### Data: linear thermal expansion coefficient at 300 K and elastic constant C11 of crystals of space group I-4

9 crystals of space group I-4, linear thermal expansion coefficient at 300 K and elastic constant C11. All values calculated with PBEsol in Quantum ESPRESSO.

```
crystal   linear thermal expansion at 300 K (×10⁻⁶/K)  C11 (GPa)
BNO4                                             5.78     247.36
BAsO4                                            6.18     113.26
BPO4                                             7.26     144.44
Al2HgS4                                          7.70      58.55
ZnAl2Se4                                         7.78      62.91
HgAl2Se4                                         8.22      53.20
BPSe4                                            9.91      58.88
AlPSe4                                          13.84      38.81
AlPO4                                           14.02      63.99
```

The table shows a tendency toward a smaller linear thermal expansion coefficient at 300 K in crystals with a higher elastic constant C11. One exception: AlPO4, with elastic constant C11 63.99 GPa, has a linear thermal expansion coefficient at 300 K of 14.02 ×10⁻⁶/K, while Al2HgS4, with elastic constant C11 58.55 GPa, has 7.70 ×10⁻⁶/K. So AlPO4 has the higher elastic constant C11 but its linear thermal expansion coefficient at 300 K is larger. The series BNO4 247.36 GPa, BPO4 144.44 GPa, BAsO4 113.26 GPa replaces one element by the next below it in its group. The elastic constant C11 falls at each step. The elastic constant C11 of ZnAl2Se4 (62.91 GPa) is close to that of AlPO4 (63.99 GPa). Their linear thermal expansion coefficients at 300 K differ clearly: 7.78 ×10⁻⁶/K against 14.02 ×10⁻⁶/K.